## Elastic constant C33 and elastic constant C44 for crystals of four elements

Listed: 21 crystals of four elements, with their elastic constant C33 and elastic constant C44 from SevenNet-l3i5 calculations in SevenNet. The column of mean atomic mass is derived from the formula alone.

```
crystal      structure  C33 (GPa)  C44 (GPa)  mean atomic mass (u)
Co2NiIrSi8         R3m      222.2      27.47                 49.45
LuYSc2O6          P3m1      162.8      74.03                 44.98
ScGa2InS6        P-3m1       95.1      35.06                 49.16
LiDy4Cd2Re        R-3m       90.9      10.59                133.50
Sr2FeBiO6       P4/mmm      211.3      58.76                 53.61
MnFeNi3Pd3       P-4m2      195.7      56.55                 75.77
Mn2AgAuAs2       P-4m2       82.6       2.02                 94.09
NaLaTi2O6       P4/mmm      304.6      76.68                 35.36
Nb2VCN2           I4mm      550.2      68.54                 46.13
Sr2CaRu3O9      P4/mmm      217.2      50.57                 44.17
Ca2TiNbO6       P4/mmm      331.1      51.96                 31.69
Sc3AgAs2Se2      P-4m2       50.0      10.02                 68.82
BaCaSn2O6       P4/mmm      272.6      68.00                 51.08
SrCaMo2O8          I-4       95.5      25.36                 37.30
LaScTa2O8          I-4      169.2      11.98                 56.15
Mn2Ni4HgGe        R-3m      158.0      25.39                 77.23
Cd4TeSeS2         P3m1       74.4      12.01                 90.04
LuY2ScO6         P-6m2      199.9      73.05                 49.37
K2TaNbS6        P4/mmm      147.6      21.88                 54.44
LuGaIn2O6           R3      221.9      63.24                 57.03
FeRuBi2O6           R3      100.8      42.77                 67.09
```

Crystals with a higher elastic constant C33 mostly have a higher elastic constant C44 as well. Co2NiIrSi8 and LuYSc2O6 go against this. Co2NiIrSi8 has the higher elastic constant C33 (222.2 GPa against 162.8 GPa), yet its elastic constant C44 is lower: 27.47 GPa against 74.03 GPa. The elastic constant C33 of Co2NiIrSi8, 222.2 GPa, is close to that of LuGaIn2O6, 221.9 GPa. Their elastic constants C44, 27.47 GPa and 63.24 GPa, are not. The highest elastic constant C33 belongs to Nb2VCN2, at 550.2 GPa. The lowest belongs to Sc3AgAs2Se2, at 50.0 GPa.